### Crystals that contain indium: effective hole mass, band gap and effective electron mass

For 10 crystals that contain indium, the effective hole mass, band gap and effective electron mass were calculated with LDA (VWN). The calculations were run in FLEUR, and the results are collected in the table. The crystal structures had been relaxed with PBEsol before these calculations.

| crystal | hole mass (mₑ) | band gap (eV) | electron mass (mₑ) |
|---|---|---|---|
| ScInN2 (I4_1/amd) | 0.55 | 1.526 | 0.212 |
| ScInN2 (Pm) | 0.58 | 1.386 | 0.372 |
| ScInN2 (R3m) | 0.93 | 1.295 | 0.205 |
| Sc2AlInN4 (R-3m) | 0.64 | 1.277 | 0.523 |
| ScAl2InN4 (R3m) | 0.70 | 1.470 | 0.560 |
| Sc3InN4 (R-3m) | 0.38 | 0.557 | 0.416 |
| Y2ScInN4 (R3m) | 0.42 | 0.758 | 0.366 |
| ScAlInN3 (P3m1) | 0.71 | 1.581 | 0.520 |
| La2GaInO6 (R-3) | 1.48 | 3.284 | 0.529 |
| YScInN3 (I4mm) | 0.38 | 0.546 | 0.275 |

Crystals with a larger band gap tend to have a larger effective hole mass as well. This does not hold for every pair. ScInN2 (I4_1/amd) has a larger band gap than ScInN2 (R3m) (1.526 eV against 1.295 eV), but a smaller effective hole mass (0.55 mₑ against 0.93 mₑ).

The band gaps given here were calculated with LDA (VWN), which usually yields smaller values than measurement.